Comparing volume per atom and density among crystals of space group P4/mmm

For 13 crystals of space group P4/mmm, the volume per atom and density were computed with PBE. The program used was Quantum ESPRESSO. The table summarises the results. The column of mean atomic masses requires no calculation of this kind, since it is determined by the formula alone.

```
crystal    mean atomic mass (u)  volume per atom (Å³)  density (g/cm³)
CaCoO2                    32.75                11.715            4.643
Al2CoIr                   76.28                12.700            9.973
NbGaPb2O6                 67.30                12.994            8.601
NiRuGe2                   76.26                13.518            9.367
Al2RhRu                   64.49                13.530            7.914
ScHF2                     20.99                16.067            2.169
LaLuN2                    85.47                16.178            8.773
Al2Ir                     82.06                17.255            7.897
TaNb                     136.93                18.497           12.292
Sr2TlAgO4                 68.94                19.552            5.855
La2PS                     85.21                26.553            5.329
Sr6SnPbO2                 88.36                27.864            5.266
CsNaAu2                  137.46                30.734            7.427
```

Of the crystals in the table, CsNaAu2 has the largest volume per atom, 30.734 Å³, and CaCoO2 has the smallest, 11.715 Å³. Broadly speaking, the volume per atom increases with the mean atomic mass in this set, so that a higher mean atomic mass generally means a larger volume per atom. Not every crystal fits this picture. For Al2CoIr the mean atomic mass is 76.28 u, which is higher than the 20.99 u of ScHF2, but for ScHF2 the volume per atom is 16.067 Å³, and that of Al2CoIr, 12.700 Å³, is smaller. Another exception is found when LaLuN2 is compared with Sr2TlAgO4. The mean atomic mass of LaLuN2 is higher, at 85.47 u compared with 68.94 u for Sr2TlAgO4, but its volume per atom of 16.178 Å³ is smaller than the value of 19.552 Å³ for Sr2TlAgO4. For LaLuN2 the mean atomic mass is 85.47 u and for La2PS it is 85.21 u, almost the same value. The volume per atom, on the other hand, is 16.178 Å³ for LaLuN2 and 26.553 Å³ for La2PS.